This table lists the band gaps of 11 crystals of space group Cm that contain phosphorus, which I calculated with HSE06 in VASP 6.6.1. Before these calculations, the crystal structures were relaxed with PBEsol. The column with the mean atomic mass comes from the formulas, not from the calculations. I should point out that these calculations say nothing about whether every crystal listed can actually be made. Some are known only on paper.

\begin{tabular}{lrr}
\hline
crystal & band gap (eV) & mean atomic mass (u) \\
\hline
Ga3In3As5P & 0.594 & 79.93 \\
Ga3InSb2P2 & 0.927 & 78.68 \\
In5As2P3 & 1.035 & 81.69 \\
GaInSbP & 1.147 & 84.32 \\
Al6Sb3As2P & 1.179 & 59.00 \\
AlGaSbP & 1.213 & 62.36 \\
Ga3In3As2P4 & 1.232 & 68.95 \\
Al2In4As5P & 1.245 & 76.57 \\
Al6SbAs3P2 & 1.542 & 47.53 \\
Ga5As2P3 & 2.098 & 59.14 \\
Zn3Al3As2PS3 & 2.530 & 46.17 \\
\hline
\end{tabular}

The band gap is largest for Zn3Al3As2PS3, at 2.530 eV, and smallest for Ga3In3As5P, at 0.594 eV. On the whole, a larger band gap goes with a lower mean atomic mass in this table. This does not hold for Al2In4As5P and Al6Sb3As2P: Al2In4As5P has the larger band gap of the two, 1.245 eV against 1.179 eV, and still the higher mean atomic mass, 76.57 u against 59.00 u. GaInSbP is a further exception when compared with Ga3In3As5P. Its band gap of 1.147 eV is larger than the 0.594 eV of Ga3In3As5P, and still its mean atomic mass of 84.32 u is higher than the 79.93 u of Ga3In3As5P. Averaged over the 6 crystals that contain indium, the band gap is 1.030 eV. For the rest it is 1.712 eV.